Transverse speed of sound, elastic constant C44 and volume per atom of crystals with the rock-salt structure, calculated values

I calculated the transverse speed of sound, elastic constant C44 and volume per atom of 6 crystals with the rock-salt structure with SevenNet-0 in SevenNet. The results are in the table.

| crystal | transverse speed of sound (km/s) | C44 (GPa) | volume per atom (Å³) |
|---|---|---|---|
| SnSe | 1.8 | 9.3 | 27.80 |
| RbF | 1.8 | 11.7 | 23.48 |
| NiS | 1.9 | 11.7 | 13.31 |
| ZrGe | 2.1 | 12.4 | 20.88 |
| ScP | 3.8 | 30.1 | 18.84 |
| AlN | 6.1 | 290.5 | 8.39 |

The volume per atom is largest for SnSe (27.80 Å³) and smallest for AlN (8.39 Å³). In most cases, the crystal with the larger volume per atom has the lower transverse speed of sound. Not every pair follows the tendency. ZrGe has a larger volume per atom than NiS (20.88 Å³ against 13.31 Å³), yet its transverse speed of sound of 2.1 km/s is higher than the 1.9 km/s of NiS.